**Computed minimum direct gaps of crystals of space group Pm**

Calculated here with PBE0@PBE in GPAW: minimum direct gaps of 15 crystals of space group Pm, one row per crystal. Relaxation of the structures was done separately, with PBE, ahead of these runs. For reference, the mean atomic mass is read off the formula rather than calculated.

| crystal | mean atomic mass (u) | minimum direct gap (eV) |
|---|---|---|
| TaNbO5 | 50.6 | 4.9 |
| Zn2Al2GaInO8 | 35.5 | 4.4 |
| Hf3Si3N8 | 52.3 | 4.0 |
| Zr3Si3N8 | 33.6 | 3.8 |
| HfSiGe3SnN8 | 46.8 | 3.5 |
| Al2GaInCd2O8 | 42.2 | 3.2 |
| Al8As3P5 | 37.2 | 3.1 |
| Al2GaInP4 | 45.3 | 2.8 |
| Zr2As3PS12 | 45.7 | 2.7 |
| Si2PbN4 | 45.6 | 2.6 |
| Na2SbH2I | 49.4 | 2.2 |
| Na2SbH2Br | 41.6 | 2.2 |
| Na2SbH2Cl | 34.2 | 2.1 |
| Si7Ge | 33.7 | 1.9 |
| Sn2Pb2Te2SeS | 127.3 | 1.1 |

TaNbO5 has the largest minimum direct gap of the set, 4.9 eV, while the smallest minimum direct gap is that of Sn2Pb2Te2SeS, 1.1 eV. For this set, mean atomic mass shows no obvious dependence on minimum direct gap. Those that contain oxygen, 3 in number, average a minimum direct gap of 4.2 eV. For the other crystals the mean is 2.7 eV.